The table lists the minimum direct gaps of 14 crystals of four elements, as calculated at the PBEsol level with SIESTA. The crystal structures had been relaxed beforehand with HSE06. Unlike the other quantities, the mean atomic mass follows from the composition alone and was not obtained from the calculations.

```
crystal            minimum direct gap (eV)  mean atomic mass (u)
Zr2Hf2SeS7 (Cm)                        0.3                 70.23
GaInCu2S4 (I-42m)                      0.4                 54.98
Sc2In2P3F3 (C2)                        0.6                 46.95
Cs2NiBrCl5 (I4mm)                      0.6                 64.63
AlGa2As2P (Imm2)                       1.4                 57.87
InAg2BS4 (I-4)                         1.4                 58.70
ZrTi2SiO8 (Cmmm)                       1.8                 28.59
YBiSeO2 (Cmcm)                         1.9                 81.77
GaAg2BS4 (I-4)                         1.9                 53.06
ZrHfTi2O8 (Cmmm)                       2.2                 41.12
AlGaTeS2 (Pmm2)                        2.3                 57.69
ScTaPb2O6 (I4/m)                       2.4                 73.63
LaLuAl2O6 (P-3m1)                      3.6                 46.38
Ba2LaTaO6 (C2/m)                       3.7                 69.05
```

- No systematic dependence of the minimum direct gap on the mean atomic mass can be discerned from these data.
- The mean atomic mass of Sc2In2P3F3, 46.95 u, is close to that of LaLuAl2O6, 46.38 u. The minimum direct gap, however, is 0.6 eV for Sc2In2P3F3 and 3.6 eV for LaLuAl2O6.
- Averaged over the 6 crystals that contain oxygen, the minimum direct gap is 2.6 eV. For the remaining crystals, the average is 1.1 eV.